### Sheets that contain chlorine: calculated band gap and mean nearest-neighbour distance

Table 1 lists the band gap and mean nearest-neighbour distance of 9 sheets that contain chlorine. I calculated all values with PBE in GPAW.

| crystal | band gap (eV) | mean nearest-neighbour distance (Å) |
|---|---|---|
| MnZnPCl | 0.000 | 2.379 |
| Al2Cl5F | 5.310 | 2.168 |
| ZrTiP2Cl2 | 0.000 | 2.516 |
| Sn2BrN2Cl | 0.981 | 2.388 |
| ZnCuPCl | 0.000 | 2.310 |
| YZrCl2 | 0.000 | 2.702 |
| ZrHfN2Cl2 | 2.094 | 2.342 |
| Bi2I3BrCl2 | 2.726 | 2.895 |
| VCl3 | 0.000 | 2.390 |

Knowing the band gap of a crystal here gives no clear indication of its mean nearest-neighbour distance. I find the largest mean nearest-neighbour distance for Bi2I3BrCl2 (2.895 Å) and the smallest mean nearest-neighbour distance for Al2Cl5F (2.168 Å).